We calculated the work function and maximum atomic spin moment of 11 single layers with r2SCAN, using the unnamed plane-wave code, and collect the values below. Before these calculations, all structures were relaxed with a different method, PBEsol.

| crystal | work function (eV) | max. spin moment of an atom (μB) |
|---|---|---|
| NiCuO4 | 8.0 | 0.45 |
| ReW2MoSe4S4 | 3.9 | 0.52 |
| ReW2MoSe8 | 3.8 | 0.58 |
| TiPO3 | 4.3 | 0.65 |
| VPd5Br2 | 5.1 | 1.45 |
| Zr2VWSe8 | 5.4 | 1.74 |
| CoPd5Br2 | 5.3 | 2.45 |
| CrNiS2Br2 | 5.7 | 2.66 |
| MnFeCl4 | 5.3 | 4.40 |
| MnFeBr4 | 5.2 | 4.46 |
| MnFeI4 | 5.0 | 4.49 |

Of all entries, MnFeI4 has the largest maximum atomic spin moment, 4.49 μB, and NiCuO4 the smallest, 0.45 μB. In these data, the work function does not follow the maximum atomic spin moment in any clear way. The 3 crystals that contain iron have a mean maximum atomic spin moment of 4.45 μB, the others one of 1.31 μB.